**Results for crystals with the spinel structure: density, formation energy and lattice parameter a**

Below are the density, formation energy and lattice parameter a of 6 crystals with the spinel structure. They were calculated, not measured. The method was AM05, and the program was SIESTA. Mean atomic masses come from the formulas alone. No calculation was needed for them.

```
crystal  mean atomic mass (u)  density (g/cm³)  formation energy (eV/atom)  a (Å)
ZnAl2O4                  26.2            4.550                     -2.6120   8.12
Ti2CuS4                  41.1            3.928                     -1.2608   9.91
LiTi2S4                  33.0            3.001                     -1.4650  10.07
LiTi2O4                  23.8            3.758                     -3.0246   8.38
CdAl2O4                  32.9            5.124                     -2.4194   8.42
NaTi2O4                  26.1            3.769                     -2.9054   8.64
```

Sorted by mean atomic mass, the crystals stand in the same order as sorted by formation energy. There is no exception.